**Calculated mean nearest-neighbour distance and minimum optical phonon frequency for a set of crystals that contain carbon**

The mean nearest-neighbour distance and minimum optical phonon frequency shown below for 20 crystals that contain carbon were calculated with PBEsol, with every run done in the unnamed code.

<table>
<tr><th>crystal</th><th>structure</th><th>mean nearest-neighbour distance (Å)</th><th>min. optical phonon at Γ (cm⁻¹)</th></tr>
<tr><td>Ge2CO6</td><td>C2</td><td>1.547</td><td>132</td></tr>
<tr><td>YbC6</td><td>P6_3/mmc</td><td>1.609</td><td>61</td></tr>
<tr><td>Mg3RuC4</td><td>Immm</td><td>1.809</td><td>−102</td></tr>
<tr><td>Si7PbC8</td><td>P3m1</td><td>1.899</td><td>61</td></tr>
<tr><td>Li2YB2C</td><td>I4/mmm</td><td>1.927</td><td>152</td></tr>
<tr><td>Ti2VC2N</td><td>I4mm</td><td>2.085</td><td>239</td></tr>
<tr><td>WMoC</td><td>P2_12_12</td><td>2.090</td><td>116</td></tr>
<tr><td>VW2CN2</td><td>Amm2</td><td>2.131</td><td>139</td></tr>
<tr><td>ZrMo2CN2</td><td>Imm2</td><td>2.135</td><td>−149</td></tr>
<tr><td>TiMo2CN2</td><td>P-6m2</td><td>2.146</td><td>191</td></tr>
<tr><td>TiTaCN</td><td>P-6m2</td><td>2.183</td><td>50</td></tr>
<tr><td>Zr2Nb2CN3</td><td>P4mm</td><td>2.203</td><td>134</td></tr>
<tr><td>ZrTa4C5</td><td>C2/m</td><td>2.217</td><td>99</td></tr>
<tr><td>ZrTiC2</td><td>R-3m</td><td>2.222</td><td>225</td></tr>
<tr><td>SiGe3C2</td><td>P6_3/mmc</td><td>2.226</td><td>−50</td></tr>
<tr><td>Hf2Ta3C5</td><td>R-3m</td><td>2.239</td><td>88</td></tr>
<tr><td>Si5Ge4C</td><td>R3m</td><td>2.243</td><td>60</td></tr>
<tr><td>Hf2TaC2N</td><td>P-3m1</td><td>2.250</td><td>107</td></tr>
<tr><td>Hf4C3O</td><td>R-3m</td><td>2.254</td><td>75</td></tr>
<tr><td>ZrHf2CN2</td><td>Imm2</td><td>2.258</td><td>136</td></tr>
</table>

Knowing the mean nearest-neighbour distance of a crystal in this set tells us little about its minimum optical phonon frequency. The 4 crystals that contain titanium have a mean minimum optical phonon frequency of 176 cm⁻¹, compared with 66 cm⁻¹ for the rest. ZrMo2CN2 and Ti2VC2N mark the lower and upper limits of the minimum optical phonon frequency, with −149 cm⁻¹ and 239 cm⁻¹ respectively. A negative value in this table stands for an imaginary phonon frequency. An imaginary frequency means that the structure is not stable in this form. Calculations of this kind do not show whether all of these crystals can be made, and some of them exist only on paper.